## Summary of mean nearest-neighbour distance and density in crystals that contain yttrium

Using SevenNet 0.13.0 with SevenNet-l3i5, we computed mean nearest-neighbour distance and density for 15 crystals that contain yttrium. The values follow. Only the mean atomic mass is not a calculated quantity, as it is set by the formula.

| crystal | structure | mean nearest-neighbour distance (Å) | mean atomic mass (u) | density (g/cm³) |
|---|---|---|---|---|
| Y4InCu3 | Im-3m | 3.10 | 82.6 | 5.99 |
| Y4MgScRh2 | R-3m | 3.05 | 78.8 | 5.58 |
| RbYMg4Sb4 | P2/m | 2.95 | 75.9 | 4.15 |
| YAl3 | P6_3/mmc | 2.84 | 42.5 | 3.57 |
| YAgS2 | R-3m | 2.77 | 65.2 | 4.99 |
| Y3ScS4 | Pm-3m | 2.73 | 55.0 | 4.47 |
| CsYO2 | P6_3/mmc | 2.54 | 63.5 | 5.56 |
| Y3InN4 | R-3m | 2.42 | 54.7 | 6.32 |
| Y3GaInN5 | R3m | 2.36 | 52.1 | 6.45 |
| Y2Sc3N5 | R-3m | 2.32 | 38.3 | 4.95 |
| YSc3AlN5 | Cm | 2.16 | 32.1 | 4.54 |
| YGaIn2N4 | I-4 | 2.08 | 55.5 | 5.97 |
| YAl2GaO6 | R32 | 1.96 | 30.9 | 4.81 |
| YScAl2O6 | R32 | 1.95 | 28.4 | 4.68 |
| LuYAl2O6 | P2_1/c | 1.86 | 41.4 | 5.63 |

Crystals whose mean nearest-neighbour distance is larger tend to have a higher mean atomic mass as well. An exception: YAl3 has the larger mean nearest-neighbour distance (2.84 Å against 2.08 Å for YGaIn2N4) but a lower mean atomic mass (42.5 u against 55.5 u).

Such calculations do not establish that each crystal can be made, and some of them exist only on paper.